For this exercise we took 10 point defects in crystals that contain aluminium and calculated their defect formation energy, maximum shift of a host atom and density of states near the Fermi level with PBEsol, using VASP 6.6.1. The results are in the table.

| crystal | crystal structure | defect | defect formation energy (eV) | max. shift of a host atom (Å) | DOS within 0.4 eV of the Fermi level (states/eV per atom) |
|---|---|---|---|---|---|
| Al4Cu | Immm | Al vacancy (next to 11 Al and 1 Cu), cell of 34 atoms | 0.6 | 0.12 | 0.4 |
| TaNbAl12Mo2 | Pmmm | Al vacancy (site 2 of 6), cell of 31 atoms | 1.2 | 0.10 | 0.3 |
| ScAl3 | Cu3Au type | Sc-on-Al antisite, cell of 32 atoms | 0.0 | 0.08 | 0.4 |
| Zr6AlSn | Pm-3 | Zr vacancy, cell of 31 atoms | 2.0 | 0.26 | 1.2 |
| AlFe3H | Pm-3m | Al-on-Fe antisite, cell of 40 atoms | 0.3 | 0.16 | 0.8 |
| Al4CuAu | Cccm | Au vacancy, cell of 35 atoms | 1.6 | 0.15 | 0.4 |
| ZnAl6Pd | Pmmm | Al vacancy (site 1 of 3), cell of 31 atoms | 1.0 | 0.09 | 0.4 |
| Al2Pt | antifluorite | Pt interstitial, cell of 49 atoms | 1.1 | 0.09 | 0.4 |
| Al5Ni2 | C2/m | Al-on-Ni antisite, cell of 28 atoms | 2.1 | 0.33 | 0.3 |
| TiAl6W | C2/m | Al vacancy (next to 8 Al, 3 Ti and 1 W), cell of 23 atoms | 2.2 | 0.17 | 0.4 |

- The defect formation energy and the maximum shift of a host atom tended to move together. Crystals whose defect formation energy was higher mostly had a maximum shift of a host atom that was larger.
- The trend breaks for the Al vacancy in TaNbAl12Mo2 and the Al-on-Fe antisite in AlFe3H. Although the defect formation energy of the Al vacancy in TaNbAl12Mo2 is higher (1.2 eV, compared with 0.3 eV for the Al-on-Fe antisite in AlFe3H), the maximum shift of a host atom of the Al vacancy in TaNbAl12Mo2 is smaller (0.10 Å, compared with 0.16 Å).
- The largest maximum shift of a host atom in the table belonged to the Al-on-Ni antisite in Al5Ni2, with 0.33 Å, and the smallest to the Sc-on-Al antisite in ScAl3, with 0.08 Å.

All defects were treated as neutral, and their energies were given for atoms exchanged with the pure elements.